Calculated band gaps of crystals of space group P4_2/mnm

We report here the band gaps of 6 crystals of space group P4_2/mnm, as calculated at the B3LYP level in the unnamed plane-wave code. The crystal structures used in these calculations had previously been relaxed with PBE. It should be borne in mind that the mean atomic mass is determined by the formula and not by the calculations.

```
crystal  mean atomic mass (u)  band gap (eV)
SiO2                     20.0           7.46
Li2TiF6                  19.5           6.82
ZrO2                     41.1           5.46
TiO2                     26.6           3.61
GeO2                     34.9           3.30
SnO2                     50.2           2.58
```

Values of the band gap range from 2.58 eV for SnO2 to 7.46 eV for SiO2. In general, the band gap tends to be smaller where the mean atomic mass is higher.

This tendency is not without exceptions. SiO2 has a higher mean atomic mass than Li2TiF6 (20.0 u against 19.5 u), yet its band gap is larger (7.46 eV against 6.82 eV). In the series SiO2 7.46 eV, GeO2 3.30 eV, SnO2 2.58 eV, in which a single element is replaced by the next one down its group, the band gap decreases at each step.